Listed below are 8 point defects in crystals that contain lead with their change in volume per atom and distance to the site's neighbours, calculated in UPET at the PET-OMat-S level.

```
crystal,crystal structure,defect,change in volume (%),mean distance to neighbours (Å)
GePb2C,R3m,25% N,1.04,2.4373
PbO2,Pbcn,"Bi-doped, cell of 24 atoms",0.83,2.1871
Si4PbC5,R3m,"Ge-doped, cell of 40 atoms",0.75,2.0124
Al2PbS4,Cccm,"Ga-doped, cell of 28 atoms",0.37,2.3086
Si3Pb,R3m,"Al-doped, cell of 28 atoms",0.20,2.5944
Au2Pb,cubic Laves,12.5% Bi,0.02,3.3898
PbTe,rock salt,"In-doped, cell of 32 atoms",-0.80,3.2349
Ba2ZrPbO6,Fm-3m,"Ca-doped, cell of 40 atoms",-0.90,2.9756
```

The change in volume per atom and the distance to the site's neighbours tend to move in opposite directions: where the change in volume per atom is larger, the distance to the site's neighbours is mostly smaller. The tendency does not hold for GePb2C with 25% N compared with Ge-doped Si4PbC5. Although the change in volume per atom of GePb2C with 25% N is larger, at 1.04 % against 0.75 %, its distance to the site's neighbours of 2.4373 Å is larger than the 2.0124 Å of Ge-doped Si4PbC5.

The comparison of Au2Pb with 12.5% Bi with Ca-doped Ba2ZrPbO6 gives a further exception. Although the change in volume per atom of Au2Pb with 12.5% Bi is larger (0.02 % against −0.90 %), its distance to the site's neighbours is larger than that of Ca-doped Ba2ZrPbO6 (3.3898 Å against 2.9756 Å). Au2Pb with 12.5% Bi shows the largest distance to the site's neighbours in the table, 3.3898 Å. The smallest distance to the site's neighbours, 2.0124 Å, belongs to Ge-doped Si4PbC5.